We ran PBE calculations in the unnamed code for 15 films with (110) faces and report their ionisation energy, band gap and electron affinity in the following table.

```
crystal        crystal structure                    film  ionisation energy (eV)  band gap (eV)  electron affinity (eV)
SnSeS(110)                  Imma                  10.8 Å                     5.8          0.558                   5.279
In2PN(110)                     –   8 Å, N at the surface                     4.8          0.209                   4.625
AlAs(110)            zinc blende                  10.1 Å                     5.3          0.822                   4.502
InAs(110)            zinc blende                  17.5 Å                     4.8          0.329                   4.501
InP(110)             zinc blende                   6.3 Å                     5.2          0.741                   4.484
In5Sb3P2(110)                  –  12 Å, P at the surface                     4.7          0.266                   4.481
AlP(110)             zinc blende                  15.6 Å                     5.7          1.262                   4.456
SiGeO4(110)               C222_1                  10.2 Å                     8.3          3.966                   4.373
In2AsP(110)                I-42d                  12.9 Å                     5.0          0.731                   4.282
HfO2(110)               P4_2/mnm                   6.9 Å                     7.4          3.967                   3.469
SiC(110)             zinc blende        10.8 Å, H-capped                     5.1          1.820                   3.262
AlN(110)             zinc blende                   9.3 Å                     5.7          2.571                   3.082
CaMgGe(110)         half-Heusler                   9.6 Å                     3.6          0.663                   2.956
NbN(110)                  I4_1md                  17.5 Å                     2.9          0.269                   2.625
SrF2(110)               fluorite                  10.4 Å                     6.4          5.439                   0.999
```

As a rule, the ionisation energy tends to be higher where the band gap is larger. Against the tendency, the ionisation energy of SiC(110) is lower than that of SnSeS(110) (5.1 eV against 5.8 eV), even though SiC(110) has the larger band gap (1.820 eV against 0.558 eV). Comparing CaMgGe(110) with In2PN(110) gives another case of this kind. The band gap is larger for CaMgGe(110), 0.663 eV against 0.209 eV for In2PN(110), but the ionisation energy of CaMgGe(110), at 3.6 eV, is lower than the 4.8 eV found for In2PN(110). The ionisation energy ranges from 2.9 eV for NbN(110) to 8.3 eV for SiGeO4(110).